The data cover 7 crystals of two elements. Their density of states near the Fermi level and Fermi velocity were computed in FLEUR at the PW91+SOC level. The crystal structures had been relaxed with PBE before these calculations. The mean atomic mass follows directly from the formula of each crystal.

```
crystal  structure  DOS within 0.2 eV of the Fermi level (states/eV per atom)  mean atomic mass (u)  mean Fermi velocity (×10⁵ m/s)
PdPt        P4/mmm                                                      1.695                   151                            3.06
CdTe     rock salt                                                      0.476                   120                            4.83
AgPt        P4/mmm                                                      0.636                   151                            5.22
LaTe     rock salt                                                      0.743                   133                            5.93
MoN        WC type                                                      0.564                    55                            6.04
LaSe     rock salt                                                      0.649                   109                            6.33
LaS      rock salt                                                      0.592                    85                            6.73
```

The Fermi velocity and the mean atomic mass tend to move in opposite directions. Where the Fermi velocity is higher, the mean atomic mass is mostly lower. AgPt and CdTe go against this tendency. AgPt has the higher Fermi velocity of the two (5.22 ×10⁵ m/s against 4.83 ×10⁵ m/s). Yet its mean atomic mass is higher (151 u against 120 u). LaTe and MoN have nearly the same Fermi velocity, at 5.93 ×10⁵ m/s and 6.04 ×10⁵ m/s. Their values of the mean atomic mass differ clearly, at 133 u and 55 u. The mean Fermi velocity is 6.33 ×10⁵ m/s for the 3 crystals that contain lanthanum. It is 4.79 ×10⁵ m/s for the remaining crystals.